**Log entry: lattice parameter a and density of crystals of space group P4mm**

For 6 crystals of space group P4mm I ran r2SCAN+SOC calculations in the unnamed plane-wave code to get the lattice parameter a and density. The values are in the table. Unlike the other columns, the mean atomic mass is not computed but read off the formula.

```
crystal    a (Å)  density (g/cm³)  mean atomic mass (u)
CaTi2PbO6   3.84            5.896                  43.9
BaTiO3      3.97            5.966                  46.6
PbTiO3      3.84            7.572                  60.6
Ti2TaWN2    3.05           11.016                  81.4
Zr2TaWN2    3.02           10.777                  95.9
Hf2TaWN2    3.01           14.463                 125.0
```

As a rough rule, a larger lattice parameter a comes with a lower mean atomic mass in these crystals. One exception is BaTiO3: its lattice parameter a is larger than that of CaTi2PbO6 (3.97 Å against 3.84 Å), yet its mean atomic mass is higher (46.6 u against 43.9 u).